**Crystals of three elements: maximum zone-centre phonon frequency without LO shift, Poisson's ratio, Young's modulus and minimum optical phonon frequency**

Below are maximum zone-centre phonon frequency without LO shift, Poisson's ratio, Young's modulus and minimum optical phonon frequency for 8 crystals of three elements. Every value is a calculated result. The calculations used MACE-MPA-0 and were run in MACE.

| crystal | structure | max. phonon at Γ, no LO shift (cm⁻¹) | Poisson's ratio | Young's modulus (GPa) | min. optical phonon at Γ (cm⁻¹) |
|---|---|---|---|---|---|
| CoRuSi4 | C2/m | 358.8 | 0.374 | 127 | 98 |
| ZrHf5C6 | C2/m | 648.6 | 0.214 | 487 | 139 |
| InPt2Ir | P4/mmm | 170.4 | 0.346 | 191 | 78 |
| Ta5V5N12 | P321 | 609.3 | 0.269 | 298 | 66 |
| CsNbO3 | P4mm | 811.7 | 0.346 | 53 | 75 |
| Fe3CoNi8 | Pmmm | 264.9 | 0.288 | 262 | 111 |
| In4SiPb | R3m | 175.7 | 0.428 | 14 | 37 |
| CrMoC2 | P4/mmm | 390.6 | 0.340 | 311 | -280 |

The Poisson's ratio and the Young's modulus mostly move in opposite directions. Where the Poisson's ratio is higher, the Young's modulus is usually lower. The tendency does not hold for every pair. For CoRuSi4, the Poisson's ratio is higher than for CsNbO3 (0.374 and 0.346), but the Young's modulus is higher (127 GPa and 53 GPa). The Young's modulus ranges from 14 GPa for In4SiPb to 487 GPa for ZrHf5C6. CsNbO3 and CrMoC2 stand close together in Poisson's ratio, at 0.346 and 0.340. In Young's modulus they are clearly apart, at 53 GPa and 311 GPa.

The phonon table lists imaginary frequencies as negative numbers. Where such a value appears, the structure is not stable as given.